### Elastic constant C12 and net spin moment per atom of crystals with the Heusler structure that contain cobalt

The following table holds calculated elastic constant C12 and net spin moment per atom for 10 crystals with the Heusler structure that contain cobalt. We run all calculations with PBEsol in VASP 6.6.1.

```
crystal  C12 (GPa)  net moment per atom (μB)
Mn2FeCo      197.8                       1.7
CrBe2Co      147.1                       0.6
FeCoPt2      278.2                       1.4
AlCo2Ru      189.9                       1.0
MnCo2Sb      151.5                       1.5
MnCoSn2       85.1                       0.7
ZrCo2Sn      128.9                       0.5
MnGaCo2      189.4                       1.0
VCo2Sn       171.3                       0.7
TiCo2Sn      146.0                       0.5
```

Crystals with a larger net spin moment per atom mostly have a higher elastic constant C12 as well. One departure is seen for MnCo2Sb, whose net spin moment per atom of 1.5 μB is larger than the 1.0 μB of AlCo2Ru, while its elastic constant C12 of 151.5 GPa is lower than the 189.9 GPa of AlCo2Ru. At the top of the range for elastic constant C12 stands FeCoPt2 with 278.2 GPa. At the bottom stands MnCoSn2 with 85.1 GPa.